**Density and mean nearest-neighbour distance of crystals that contain tantalum**

We calculated the density and mean nearest-neighbour distance of 9 crystals that contain tantalum at the r2SCAN level with VASP. The values are listed in the table below. We note that the mean atomic mass follows from the composition and was not computed.

```
crystal,density (g/cm³),mean atomic mass (u),mean nearest-neighbour distance (Å)
TaWN2 (Imm2),15.5,98,2.198
Ta3Nb5P8 (P3m1),8.2,78,2.538
TaBi2SbO8 (Pmmm),8.3,71,2.045
TaSbO5 (Pmc2_1),6.6,55,1.920
SrTaO3 (cubic perovskite),8.0,63,2.186
HfTa2V4N7 (C2/m),10.1,60,2.045
Hf2TaNbN4 (P3m1),12.9,86,2.213
TaMoC2 (P4/mmm),11.6,75,2.204
TiTaWC (P-6m2),12.5,106,2.324
```

On the whole, the mean nearest-neighbour distance tends to be larger where the mean atomic mass is higher. The trend does not hold for TaWN2 and Ta3Nb5P8. The mean atomic mass is higher for TaWN2 (98 u) than for Ta3Nb5P8 (78 u), but the mean nearest-neighbour distance of TaWN2, 2.198 Å, is smaller than the 2.538 Å of Ta3Nb5P8.